### Table of formation energy, volume per atom and maximum atomic spin moment for crystals of space group Cmcm that contain oxygen

The table below gives the formation energy, volume per atom and maximum atomic spin moment of 10 crystals of space group Cmcm that contain oxygen, as calculated with PBE+U in VASP. The column of mean atomic mass is derived from the chemical formulae rather than from the calculations.

```
crystal	formation energy (eV/atom)	volume per atom (Å³)	mean atomic mass (u)	max. spin moment of an atom (μB)
CdFeNiO4	-1.209	12.93	41.56	4.1
Cs3CoCuO4	-1.382	21.31	65.02	1.8
Na6VO5	-1.835	12.96	22.41	1.0
MnGa3Fe2O9	-1.926	10.89	34.65	4.2
Na4Li2VO5	-1.939	12.32	19.73	1.0
Sr3FeIr2O9	-2.145	12.93	56.48	4.2
SrFe2Ge2O7	-2.193	15.51	38.05	3.7
Ba4MnAuO6	-2.391	18.91	74.77	4.2
LiMgVO4	-2.676	11.15	20.88	0.0
BaCrSi2O7	-2.942	13.63	32.50	2.1
```

The mean atomic mass generally increases with the maximum atomic spin moment. Where the maximum atomic spin moment is larger, the mean atomic mass is for the most part higher too. Compare MnGa3Fe2O9 and Cs3CoCuO4: the maximum atomic spin moment is larger for MnGa3Fe2O9 (4.2 μB against 1.8 μB), whereas the mean atomic mass of MnGa3Fe2O9 is lower (34.65 u against 65.02 u). This does not follow the tendency.